The table below lists the maximum atomic spin moments of 10 crystals that contain tellurium, which I calculated with vdW-DF-cx in SIESTA. I did not calculate the mean atomic mass. It is fixed by the formula of each crystal.

```
crystal     structure  max. spin moment of an atom (μB)  mean atomic mass (u)
ReMoTe4         P-6m2                             0.401                 132.1
Cr4Te3Se         P4mm                             0.414                  83.7
ReWTe4          P-6m2                             0.438                 146.7
VPtTe2S2         P2/m                             1.433                  94.2
Mn4Te3Se         P4mm                             1.688                  85.2
Fe4Te3Se         P4mm                             2.306                  85.6
VCrTe4           P2/m                             2.727                 102.2
FePb2TeSe2       P3m1                             3.337                 126.0
MnTe             R-3m                             4.175                  91.3
MnBi2Te4         R-3m                             4.337                 140.5
```

In this set, knowing the mean atomic mass of a crystal tells me little about its maximum atomic spin moment.